## Notes on crystals that contain oxygen: density and band gap

The following 10 crystals that contain oxygen were calculated with HSE06. The program was the unnamed code. The table shows their density and band gap. Unlike the other columns, the mean atomic mass requires no calculation. The formula determines it.

| crystal | density (g/cm³) | band gap (eV) | mean atomic mass (u) |
|---|---|---|---|
| La3MgO (Pm-3m) | 5.630 | 0.00 | 91.4 |
| HfO2 (rutile) | 9.260 | 5.65 | 70.2 |
| HfO2 (P4_2/nmc) | 10.541 | 6.34 | 70.2 |
| WO3 (P4/nmm) | 6.938 | 1.76 | 58.0 |
| BaZrO3 (I4/mcm) | 6.235 | 4.73 | 55.3 |
| LaYO3 (C2/m) | 6.112 | 5.48 | 55.2 |
| SrCuO2 (P4/mmm) | 5.766 | 0.00 | 45.8 |
| SrZrO3 (Imma) | 5.449 | 5.16 | 45.4 |
| KSrZr2O6 (P4/mmm) | 4.690 | 0.00 | 40.5 |
| Mn4C3O (R-3m) | 5.954 | 0.00 | 34.0 |

On the whole, the density is higher where the band gap is larger. This is a tendency, not a law. Compare SrZrO3 and Mn4C3O. The band gap of SrZrO3 is larger, at 5.16 eV against 0.00 eV. Yet its density is lower: 5.449 g/cm³ against 5.954 g/cm³.